## Films that contain germanium, calculated mean nearest-neighbour distance and surface energy

Calculated mean nearest-neighbour distance and surface energy of 8 films that contain germanium (SevenNet-0, SevenNet 0.13.0).

```
crystal          crystal structure    film  mean nearest-neighbour distance (Å)  surface energy (J/m²)
Si2GeN4(010)                P2_1/m   7.5 Å                               1.7084                  2.315
MgGeN2(11-20)                 P3m1   9.6 Å                               1.8696                  1.022
Ge3C2(110)                    Imm2   4.9 Å                               2.0067                  1.105
SnGeSiC(11-20)                P3m1   7.4 Å                               2.0666                  0.657
RuGe(001)                    P2_13   9.8 Å                               2.4805                  1.179
Zn2GeSnAs4(100)                I-4  14.4 Å                               2.4956                  0.536
TiGe2(100)                    Fddd   8.7 Å                               2.6063                  0.963
WGe2(001)                   I4/mmm  12.3 Å                               2.6513                  0.131
```

As the surface energy rises, the mean nearest-neighbour distance mostly falls. RuGe(001) is an exception: its surface energy is higher than that of MgGeN2(11-20) (1.179 J/m² against 1.022 J/m²), yet its mean nearest-neighbour distance is larger (2.4805 Å against 1.8696 Å). Of all entries, WGe2(001) has the largest mean nearest-neighbour distance and Si2GeN4(010) the smallest mean nearest-neighbour distance, at 2.6513 Å and 1.7084 Å.